**Table of band gap and effective hole mass for crystals that contain magnesium**

The table lists band gap and effective hole mass for 11 crystals that contain magnesium. All values were calculated at the MS2 level with GPAW 26.7.0. The calculations use structures previously relaxed with PBEsol.

```json
[
  {"crystal": "MgZnGe2O4", "structure": "Pm", "band gap (eV)": 1.953, "hole mass (mₑ)": 3.9},
  {"crystal": "MgSnO3", "structure": "R-3", "band gap (eV)": 3.100, "hole mass (mₑ)": 1.8},
  {"crystal": "MgZnAl4O8", "structure": "F-43m", "band gap (eV)": 4.732, "hole mass (mₑ)": 1.1},
  {"crystal": "Mg2ZnO3", "structure": "I4/mmm", "band gap (eV)": 2.533, "hole mass (mₑ)": 0.8},
  {"crystal": "MgZn8CdO10", "structure": "P3m1", "band gap (eV)": 0.316, "hole mass (mₑ)": 0.8},
  {"crystal": "MgZn2O3", "structure": "I-4m2", "band gap (eV)": 1.476, "hole mass (mₑ)": 0.7},
  {"crystal": "MgZn3O4", "structure": "P-43m", "band gap (eV)": 1.345, "hole mass (mₑ)": 0.6},
  {"crystal": "MgZn2S3", "structure": "I-4m2", "band gap (eV)": 2.952, "hole mass (mₑ)": 0.5},
  {"crystal": "MgZnSe2", "structure": "P3m1", "band gap (eV)": 2.113, "hole mass (mₑ)": 0.4},
  {"crystal": "MgZn2Se3", "structure": "I-4m2", "band gap (eV)": 2.133, "hole mass (mₑ)": 0.4},
  {"crystal": "MgZnTe2", "structure": "P-4m2", "band gap (eV)": 1.975, "hole mass (mₑ)": 0.3}
]
```

Band gap and effective hole mass show no clear relation in this table. With band gap values of 1.953 eV and 1.975 eV, MgZnGe2O4 and MgZnTe2 are close in band gap. Their effective hole mass differs clearly: 3.9 mₑ against 0.3 mₑ. For MgZn2O3 1.476 eV, MgZn2S3 2.952 eV, MgZn2Se3 2.133 eV, where only one element changes down its group, band gap does not move in one direction throughout.